We look at 14 crystals that contain zinc in this table. The minimum direct gaps were calculated with revTPSS, using VASP. Before these calculations, the structures had been relaxed with PBE. The column for mean atomic mass needs no calculation. The formula gives it directly.

| crystal | structure | minimum direct gap (eV) | mean atomic mass (u) |
|---|---|---|---|
| Mg3ZnO4 | P3m1 | 2.023 | 25.3 |
| MgZnO2 | R-3m | 2.713 | 30.4 |
| MgZn4CdO6 | P3m1 | 0.290 | 41.2 |
| Ba3ZnP2Te | P4/mmm | 0.688 | 95.3 |
| ZnSn2O5 | Cmcm | 1.097 | 47.8 |
| Mg3ZnO4 | P4/mmm | 3.297 | 25.3 |
| ScZnGaO4 | R3m | 2.258 | 34.9 |
| InGaZnO4 | R3m | 1.077 | 44.8 |
| ZnSnO2 | P3m1 | 0.689 | 54.0 |
| Mg3ZnO4 | R-3m | 3.142 | 25.3 |
| MgZn5O6 | R3 | 1.055 | 37.3 |
| ZnBe3Se3S | R3m | 2.691 | 45.2 |
| ZnIn2O4 | spinel | 1.178 | 51.3 |
| MgZnO2 | Pmmn | 2.020 | 30.4 |

Mg3ZnO4 (P4/mmm) has the largest minimum direct gap in the table, at 3.297 eV. MgZn4CdO6 has the smallest minimum direct gap, at 0.290 eV. Crystals with a higher mean atomic mass tend to have a smaller minimum direct gap.

Compare ZnIn2O4 with MgZn4CdO6. The mean atomic mass is 51.3 u for ZnIn2O4 and 41.2 u for MgZn4CdO6. By the tendency, you would expect the opposite of what we find: the minimum direct gap of ZnIn2O4 is larger, 1.178 eV against 0.290 eV. Compare InGaZnO4 with ZnBe3Se3S. The mean atomic mass is almost equal (44.8 u and 45.2 u). The minimum direct gap is not: 1.077 eV for InGaZnO4, 2.691 eV for ZnBe3Se3S.